We calculated the distance to the site's neighbours, density of states near the Fermi level and change in volume per atom of 18 point defects in crystals that contain silver with PBEsol, using VASP. The results are given in the table.

```
crystal     crystal structure                                                               defect  mean distance to neighbours (Å)  DOS within 0.4 eV of the Fermi level (states/eV per atom)  change in volume (%)
CuAgSn                 I4/mmm                                                               10% Zn                            2.711                                                      0.321                  -1.7
BaAg5                  P6/mmm                     10% Zn, −0.8% biaxial strain in the (0001) plane                            2.771                                                      0.445                  -1.3
MgAgSb                  I-4m2  Se-doped, +1.2% biaxial strain in the (001) plane, cell of 24 atoms                            2.831                                                      0.183                  -0.5
InCu2Ag3                P-6m2                                           Au-doped, cell of 24 atoms                            2.883                                                      0.281                   0.0
SrAg4SbAs                 R3m                                           Si-doped, cell of 28 atoms                            2.597                                                      0.197                   0.0
AgW4                   I4/mmm                                           Au-doped, cell of 25 atoms                            2.960                                                      0.814                   0.1
Al2CoAg                P4/mmm                    6.25% Ge, −2.4% biaxial strain in the (001) plane                            2.404                                                      0.402                   0.5
SrAg4BiSb                 R3m                                           Mg-doped, cell of 28 atoms                            3.137                                                      0.199                   0.5
LaAgSb2                P4/nmm                                                             12.5% Bi                            2.928                                                      0.350                   0.5
Ag                   P6_3/mmc                                           Pb-doped, cell of 36 atoms                            2.938                                                      0.258                   1.4
CuAgPt                   P3m1                                                               25% Au                            2.768                                                      0.399                   1.5
TiAg                   P4/nmm                                                             12.5% In                            2.915                                                      0.599                   1.6
CuAg                     R-3m                                           Cd-doped, cell of 32 atoms                            2.811                                                      0.303                   1.7
Cu3Ag2Se4               P-43m                                           Ca-doped, cell of 36 atoms                            2.572                                                      0.638                   1.8
AlAg4                    R-3m                                                             6.25% In                            2.901                                                      0.293                   1.9
Li3Ga2Ag3               P-6m2                                           In-doped, cell of 24 atoms                            2.867                                                      0.335                   2.1
Al6CoCu2Ag               P3m1                                           Mg-doped, cell of 30 atoms                            2.739                                                      0.260                   2.9
Al5Ag2                   R-3m                                                               20% Cd                            2.951                                                      0.337                   4.4
```

No clear relation between the change in volume per atom and the distance to the site's neighbours is apparent in these data. Mg-doped SrAg4BiSb has the largest distance to the site's neighbours, at 3.137 Å, and Al2CoAg with 6.25% Ge the smallest, at 2.404 Å.